Using VASP 6.6.1 at the mBJ level, I obtained the band gaps of 6 crystals that contain strontium, as listed below. I did not relax the structures again, as this had been done beforehand with PBEsol. I did not calculate the mean atomic mass. It is fixed by the chemical formula alone.

```
crystal       structure  band gap (eV)  mean atomic mass (u)
SrTi2SnO6          Amm2            1.9                  39.8
Sr3HfTiO7          I4mm            2.9                  50.1
BaSr2ZrTi2O9      P-3m1            3.2                  42.9
Sr2HfTiO6          Amm2            3.6                  49.8
SrHf2SnO6        P4/mmm            3.8                  65.9
SrZrHfPbO6          I-4            4.5                  66.1
```

In this table SrZrHfPbO6 has the largest band gap, 4.5 eV, and SrTi2SnO6 the smallest, 1.9 eV. Crystals with a larger band gap mostly have a higher mean atomic mass as well. Not every pair follows this. For BaSr2ZrTi2O9 the band gap is 3.2 eV and for Sr3HfTiO7 it is 2.9 eV, so BaSr2ZrTi2O9 has the larger band gap, yet the mean atomic mass of BaSr2ZrTi2O9, 42.9 u, is lower than that of Sr3HfTiO7, 50.1 u.